## Worked example: the minimum direct gap and electron affinity of films with (001) faces

The following table gives calculated values for the minimum direct gap and electron affinity of 8 films with (001) faces. The calculations were carried out in SIESTA 5.4.2 with WC. These calculations start from crystal structures that had been relaxed with PBEsol.

| crystal | crystal structure | film | minimum direct gap (eV) | electron affinity (eV) |
|---|---|---|---|---|
| BaLa2HfO6(001) | P2_1/c | 17.4 Å | 3.5 | 0.43 |
| Na2SO4(001) | Fddd | 6.2 Å | 5.0 | 1.88 |
| CsSrBr3(001) | Pnma | 12.1 Å | 4.3 | 1.96 |
| CaTe(001) | rock salt | 18.9 Å | 1.7 | 2.78 |
| ZrTiO4(001) | P2/c | 5.1 Å | 2.6 | 3.05 |
| LiNbO3(001) | C2/c | 9.8 Å | 2.9 | 3.12 |
| PbS(001) | rock salt | 17.7 Å | 1.0 | 3.39 |
| Al2Ga2GeO8(001) | C2/m | 22.9 Å | 1.4 | 5.36 |

The minimum direct gap ranges from 1.0 eV for PbS(001) to 5.0 eV for Na2SO4(001). When we compare electron affinity and minimum direct gap, we find that they tend to move in opposite directions: a larger electron affinity mostly goes with a smaller minimum direct gap. The tendency does not hold for every pair. Compare LiNbO3(001) and CaTe(001): LiNbO3(001) has the larger electron affinity (3.12 eV against 2.78 eV), while its minimum direct gap is larger (2.9 eV against 1.7 eV).